Using VASP 6.6.1 with PBE, I obtained density and volume per atom for 8 crystals of space group P6/mmm. These are listed in the table. The mean atomic mass is given by the formula and was not part of the calculations.

```
crystal,mean atomic mass (u),density (g/cm³),volume per atom (Å³)
KSb2O5,45,3.71,20.31
AlRu3,83,7.47,18.35
AlGa3Sb2,80,3.74,35.46
K3Te2,74,1.87,66.09
MgSn4N,86,6.07,23.38
Te2O,90,6.90,21.75
NdPb2As3,131,8.00,27.12
La2Ir,157,10.56,24.63
```

The highest density in the table belongs to La2Ir (10.56 g/cm³), the lowest to K3Te2 (1.87 g/cm³). The density and the mean atomic mass tend to rise together: a higher density usually comes with a higher mean atomic mass.

An exception is KSb2O5: its density (3.71 g/cm³) is higher than that of K3Te2 (1.87 g/cm³), yet its mean atomic mass (45 u) is lower than that of K3Te2 (74 u). Why is K3Te2 less dense than KSb2O5 when its atoms are heavier? They take up more room, 66.09 Å³ per atom compared with 20.31 Å³, and density is mean atomic mass over volume per atom.